### Calculated distance to the site's neighbours and change in volume per atom for point defects in crystals that contain antimony

Using VASP at the r2SCAN level, we calculated the distance to the site's neighbours and change in volume per atom of 12 point defects in crystals that contain antimony. The values are listed below.

```
crystal,crystal structure,defect,mean distance to neighbours (Å),change in volume (%)
CsSbO3,cubic perovskite,25% Sn,2.14,1.4
Sb,R-3m,"Te-doped, cell of 32 atoms",3.23,-0.4
AlB3Sb2P2,Cmm2,"Zn-doped, cell of 32 atoms",2.45,2.3
In4Sb2AsP,I-4,"Se-doped, cell of 32 atoms",2.81,0.1
Al6InSb7,R3m,"Hg-doped, cell of 56 atoms",2.77,-0.2
GaSb,zinc blende,12.5% Ag,2.67,0.4
In4SbP3,P-43m,"As-doped, cell of 32 atoms",2.66,0.6
KSbO3,R-3,"Pb-doped, cell of 40 atoms",2.74,1.7
In3SbAs2,P3m1,"Ge-doped, cell of 24 atoms",2.62,-1.9
Zr3Ni3Sb4,I-43d,6.25% Sn,2.55,0.1
Al5GaSb2P4,Cm,20% Mg,2.66,1.1
AlInSbP,R3m,14.3% Be,2.39,-2.1
```

The distance to the site's neighbours ranges from 2.14 Å for CsSbO3 with 25% Sn to 3.23 Å for Te-doped Sb. The change in volume per atom and the distance to the site's neighbours do not appear to be related in any clear way for these crystals.